This table holds calculated values, not measured ones: the band gap and effective electron mass of 10 crystals that contain lead, obtained with LAK in VASP. All structures come from an earlier relaxation with PBEsol. Unlike the other columns, the mean atomic mass follows from the formula alone.

| crystal | structure | band gap (eV) | mean atomic mass (u) | electron mass (mₑ) |
|---|---|---|---|---|
| GePb4TeSe4 | R3m | 0.824 | 134.5 | 0.167 |
| Cd2GePbO6 | R3 | 0.674 | 60.1 | 0.169 |
| HgPbSe2 | P3m1 | 0.794 | 141.4 | 0.170 |
| SiGeSnPbO8 | P2 | 1.591 | 46.2 | 0.222 |
| Cs2CdPbBr6 | Fm-3m | 2.597 | 106.5 | 0.291 |
| HfSnPb2O6 | Amm2 | 3.049 | 80.8 | 0.337 |
| NbPb2BiO6 | Pmm2 | 1.809 | 81.2 | 0.573 |
| BaZr2PbO6 | Pmm2 | 4.067 | 62.3 | 0.711 |
| TiSnPb2O6 | Pmm2 | 3.028 | 67.7 | 0.723 |
| Y2SnPbO6 | R-3 | 3.688 | 60.0 | 1.213 |

On the whole, the effective electron mass is larger where the band gap is larger, though not in every case. The tendency does not hold for GePb4TeSe4 and Cd2GePbO6. The band gap of GePb4TeSe4 is 0.824 eV and that of Cd2GePbO6 is 0.674 eV, but the effective electron mass of GePb4TeSe4, 0.167 mₑ, is smaller than the 0.169 mₑ of Cd2GePbO6. Averaged over the 3 crystals that contain germanium, the effective electron mass is 0.186 mₑ, compared with 0.574 mₑ for the remaining crystals. I find the largest effective electron mass for Y2SnPbO6, 1.213 mₑ, and the smallest for GePb4TeSe4, 0.167 mₑ.